## Results: surface energy and mean nearest-neighbour distance for films that contain thorium

Below are the surface energy and mean nearest-neighbour distance for 8 films that contain thorium. All values are my own calculations, done with MACE-MPA-0 in MACE 0.3.16.

\begin{tabular}{lrrrr}
\hline
crystal & crystal structure & film & surface energy (J/m²) & mean nearest-neighbour distance (Å) \\
\hline
ThInNi(10-10) & P-62m & 6.3 Å & 1.2 & 2.7784 \\
ThRh2(10-10) & P6\_3/mmc & 8.1 Å & 1.5 & 2.7200 \\
ThSb(001) & rock salt & 12.6 Å & 0.6 & 3.1579 \\
ThFe2SiC(100) & Cmcm & 3.9 Å & 1.8 & 2.0426 \\
ThRu2Ge2(100) & I4/mmm & 4.2 Å & 1.5 & 2.4513 \\
ThLuAl6(11-20) & P-6m2 & 12.6 Å & 1.1 & 2.8259 \\
ThN(001) & rock salt & 12.8 Å & 1.0 & 2.4771 \\
Th2Al(101) & I4/mcm & 6.7 Å & 1.1 & 3.0412 \\
\hline
\end{tabular}

Sorting by mean nearest-neighbour distance roughly reverses the order by surface energy, since larger mean nearest-neighbour distances tend to come with lower surface energies. I note ThInNi(10-10) against ThN(001) as an exception: the mean nearest-neighbour distance is 2.7784 Å vs. 2.4771 Å, so the mean nearest-neighbour distance of ThInNi(10-10) is larger, while its surface energy, 1.2 J/m², is higher than the 1.0 J/m² I get for ThN(001).